## Results for point defects in crystals that contain silicon: maximum atomic spin moment, maximum gap near the Fermi level and substitution energy

The table covers 7 point defects in crystals that contain silicon. Their maximum atomic spin moment, maximum gap near the Fermi level and substitution energy were obtained from calculations with PBEsol in VASP.

```
crystal     crystal structure                      defect  max. spin moment of an atom (μB)  max. gap near the Fermi level (eV)  substitution energy (eV)
MgCdSiSnO6                 R3  Au-doped, cell of 40 atoms                             0.492                                 0.8                       7.9
SiGeO4                 C222_1  Ga-doped, cell of 24 atoms                             0.142                                 4.2                       2.2
TiSiO4                   Cmmm   N-doped, cell of 24 atoms                             0.387                                 0.6                       4.8
Si2GeO6                    C2  Sb-doped, cell of 36 atoms                             0.224                                 2.4                       2.7
SiO2                   P3_221   B-doped, cell of 27 atoms                             0.195                                 5.5                       4.2
Si3N4                   I-43d  Al-doped, cell of 56 atoms                             0.053                                 3.9                       1.2
Si3Ge2SnN8                 C2  Ga-doped, cell of 28 atoms                             0.144                                 2.1                       3.1
```

The maximum atomic spin moment ranges from 0.053 μB for Al-doped Si3N4 to 0.492 μB for Au-doped MgCdSiSnO6. The substitution energy follows the maximum atomic spin moment in most cases: a larger maximum atomic spin moment, a higher substitution energy. The trend does not hold for Sb-doped Si2GeO6 compared with B-doped SiO2. With a maximum atomic spin moment of 0.224 μB against 0.195 μB, Sb-doped Si2GeO6 still has the lower substitution energy, 2.7 eV against 4.2 eV. The energies refer to neutral defects and to atoms taken from or given to the pure elements.